This exercise uses calculated data for 17 point defects in crystals that contain lithium. The table gives density of states near the Fermi level and change in volume per atom, obtained with r2SCAN in the unnamed code.

| crystal | crystal structure | defect | DOS within 0.4 eV of the Fermi level (states/eV per atom) | change in volume (%) |
|---|---|---|---|---|
| Li2NbOsO6 | R-3 | V-doped, cell of 40 atoms | 0.14 | −1.3 |
| Li7Sn2 | Cmmm | Cd-doped, cell of 36 atoms | 0.23 | 0.5 |
| LiFeP | P4/nmm | Cu-doped, cell of 24 atoms | 0.35 | 0.2 |
| Li7Pb2 | Cmmm | Sb-doped, cell of 36 atoms | 0.21 | −0.5 |
| LiHg3 | P6_3/mmc | 16.7% Mg, +1.2% biaxial strain in the (0001) plane | 0.28 | −1.0 |
| LiMg7 | P-6m2 | Cu-doped, +0.5% biaxial strain in the (0001) plane, cell of 24 atoms | 0.34 | −2.0 |
| Li2Mg | Cmcm | Pb-doped, cell of 36 atoms | 0.42 | −0.9 |
| Ac4LiHgGe2 | R-3m | 25% Ba | 0.72 | 1.8 |
| LiNi2P2 | I4/mmm | Al-doped, cell of 25 atoms | 0.45 | 0.4 |
| Li2Ga4PtRh | R-3m | 14.3% Pd, +2% biaxial strain in the (0001) plane | 0.31 | 0.0 |
| Li7Mg | P-6m2 | Zn-doped, cell of 48 atoms | 0.41 | −2.2 |
| Li5Al4 | C2/m | Zn-doped, cell of 72 atoms | 0.15 | −0.4 |
| Li2MgCdAg4 | R-3m | Al-doped, cell of 32 atoms | 0.28 | −1.3 |
| LiOsO3 | R-3c | Ni-doped, cell of 40 atoms | 0.38 | 1.6 |
| LiIn3 | Cu3Au type | Ge-doped, cell of 32 atoms | 0.35 | −1.1 |
| LiMnPd2 | Heusler | Sn-doped, cell of 32 atoms | 0.29 | 2.3 |
| LiAlSi | P4/nmm | 12.5% Cd | 0.15 | 1.4 |

Does the density of states near the Fermi level follow the change in volume per atom? For these crystals, no clear pattern emerges. Of all the crystals, Sn-doped LiMnPd2 has the largest change in volume per atom, with 2.3 %. At the other end stands Zn-doped Li7Mg, with −2.2 %.